We calculated the outward shift of the neighbours and maximum shift of a host atom of 14 arsenic vacancies in crystals that contain arsenic. The method was PBEsol, and the program was VASP. The results fill the table below.

| crystal | crystal structure | defect | mean outward shift of neighbours (Å) | max. shift of a host atom (Å) |
|---|---|---|---|---|
| TaAs2 | C2/m | As vacancy (5-fold site), −0.8% biaxial strain in the (010) plane, cell of 35 atoms | 0.03 | 0.12 |
| Ca2AuAs | Immm | As vacancy, −3% biaxial strain in the (110) plane, cell of 31 atoms | -0.04 | 0.13 |
| GaIn3As2P2 | P3m1 | As vacancy (next to 1 Ga and 3 In), cell of 31 atoms | -0.14 | 0.46 |
| Ga5As4P | Cm | As vacancy (site 4 of 4), cell of 29 atoms | -0.24 | 0.50 |
| GaAs | zinc blende | As vacancy, cell of 31 atoms | -0.26 | 0.26 |
| AlInAs2 | R3m | As vacancy (next to 1 Al and 3 In), cell of 27 atoms | -0.28 | 0.52 |
| AlGa4As5 | Imm2 | As vacancy (next to 2 Al and 2 Ga), cell of 29 atoms | -0.30 | 0.34 |
| InAs | zinc blende | As vacancy, cell of 31 atoms | -0.30 | 0.30 |
| Ga2AsN | P-4m2 | As vacancy, cell of 31 atoms | -0.31 | 0.50 |
| In5Sb3As2 | R3m | As vacancy (site 1 of 2), cell of 29 atoms | -0.34 | 1.06 |
| Al4BiAs3 | P3m1 | As vacancy (site 1 of 3), cell of 31 atoms | -0.38 | 0.91 |
| Al4SbAs2P | R3m | As vacancy (site 2 of 2), cell of 31 atoms | -0.40 | 1.18 |
| Al2SbAs | P3m1 | As vacancy, cell of 35 atoms | -0.41 | 1.20 |
| AlB5As6 | Pm | As vacancy (site 4 of 6), cell of 23 atoms | -0.56 | 2.21 |

The outward shift of the neighbours ranges from -0.56 Å for the As vacancy in AlB5As6 up to 0.03 Å for the As vacancy in TaAs2. The maximum shift of a host atom and the outward shift of the neighbours tend to move in opposite directions. Where the maximum shift of a host atom is larger, the outward shift of the neighbours is usually smaller.

Not every crystal fits. The As vacancy in Ga5As4P has a larger maximum shift of a host atom than the As vacancy in InAs, 0.50 Å against 0.30 Å. Yet its outward shift of the neighbours is larger, -0.24 Å against -0.30 Å. The As vacancy in GaIn3As2P2 breaks the pattern too when set beside the As vacancy in GaAs. It has the larger maximum shift of a host atom of the two, 0.46 Å against 0.26 Å. Its outward shift of the neighbours of -0.14 Å is still larger than the -0.26 Å found for the As vacancy in GaAs. On average, the outward shift of the neighbours is -0.39 Å for the 6 crystals that contain aluminium, and -0.20 Å for the others.